Table of films that contain gallium with electron affinity and minimum direct gap

Here we collect electron affinity and minimum direct gap of 17 films that contain gallium, each value calculated with revPBE using GPAW 26.7.0. The structures come from an earlier relaxation with PBEsol, a different method from the one used here.

| crystal | crystal structure | film | electron affinity (eV) | minimum direct gap (eV) |
|---|---|---|---|---|
| Ga2O3(0001) | R-3c | 6.7 Å | 3.81 | 3.334 |
| Li3Al2GaO6(100) | C2/m | 8.7 Å | 2.36 | 2.511 |
| GaP(110) | zinc blende | 7.7 Å | 3.94 | 1.966 |
| Ga2AsP(11-20) | P3m1 | 7.8 Å | 3.55 | 1.917 |
| Ga5As3P2(010) | Cm | 3.9 Å | 3.38 | 1.917 |
| GaCuSO(11-20) | P3m1 | 3.5 Å | 3.72 | 1.867 |
| AgGaS2(110) | I-42d | 10.0 Å | 4.06 | 1.813 |
| Ga2SbAs(11-20) | R3m | 4.2 Å | 3.41 | 1.658 |
| Al3Ga2AsP4(010) | Cm | 7.8 Å | 4.05 | 1.566 |
| Ga2InP3(010) | Imm2 | 17.7 Å | 4.28 | 1.529 |
| Sc2GaN3(010) | Immm | 4.5 Å | 2.52 | 1.438 |
| GaIn2AsP2(100) | Imm2 | 8.2 Å | 3.78 | 1.311 |
| AlGaSbP(11-20) | R3m | 8.2 Å | 4.02 | 1.212 |
| AlGaS3(100) | C2/m | 15.1 Å | 5.13 | 1.161 |
| Al2GaP3(11-20) | P3m1 | 5.8 Å | 4.96 | 0.558 |
| AlGa3As2P2(010) | Cm | 5.9 Å | 4.85 | 0.528 |
| Ga2InSbP2(11-20) | P3m1 | 6.1 Å | 4.52 | 0.267 |

- The electron affinity and the minimum direct gap tend to move in opposite directions: a larger electron affinity usually comes with a smaller minimum direct gap.
- Not every pair follows the pattern. For GaP(110) and Sc2GaN3(010), the electron affinities are 3.94 eV and 2.52 eV, so GaP(110) has the larger electron affinity, yet the minimum direct gaps are 1.966 eV and 1.438 eV, and the minimum direct gap of GaP(110) is the larger one.
- Ga2O3(0001) and GaIn2AsP2(100) have nearly the same electron affinity (3.81 eV and 3.78 eV), but their minimum direct gap differs clearly: 3.334 eV against 1.311 eV.
- Among these crystals, Ga2O3(0001) shows the largest minimum direct gap (3.334 eV), while Ga2InSbP2(11-20) shows the smallest (0.267 eV).